**Bulk modulus, shear modulus, Poisson's ratio and Debye temperature across a set of crystals of space group P6_3/mmc**

Using UPET with PET-OMat-S, the bulk modulus, shear modulus, Poisson's ratio and Debye temperature were calculated for 10 crystals of space group P6_3/mmc, and the results are collected in the table below.

| crystal | bulk modulus (GPa) | shear modulus (GPa) | Poisson's ratio | elastic Debye temperature (K) |
|---|---|---|---|---|
| FeRu3 | 262.99 | 160.53 | 0.25 | 525.2 |
| ScWC2 | 231.96 | 156.63 | 0.22 | 602.1 |
| AlN | 199.51 | 119.25 | 0.25 | 907.1 |
| TaAl2C2 | 158.57 | 76.71 | 0.29 | 478.1 |
| Nb2Co3Ni | 195.04 | 76.55 | 0.33 | 413.4 |
| ZrAs | 114.67 | 62.60 | 0.27 | 369.6 |
| GdAlCu | 68.25 | 31.73 | 0.30 | 264.2 |
| Li9Si4 | 38.56 | 29.60 | 0.19 | 593.1 |
| LaGaAu | 66.06 | 24.35 | 0.34 | 186.8 |
| Na3P | 23.94 | 14.33 | 0.25 | 329.1 |

The highest Poisson's ratio is found for LaGaAu and the lowest for Li9Si4, with values of 0.34 and 0.19. In most cases, a crystal with a higher Debye temperature has a lower Poisson's ratio. An exception is TaAl2C2: its Debye temperature is higher than that of Na3P (478.1 K against 329.1 K), yet its Poisson's ratio is higher (0.29 against 0.25). The same kind of deviation appears for AlN and Li9Si4. The Debye temperature of AlN is higher (907.1 K against 593.1 K), while its Poisson's ratio, 0.25, is higher than the value of 0.19 for Li9Si4.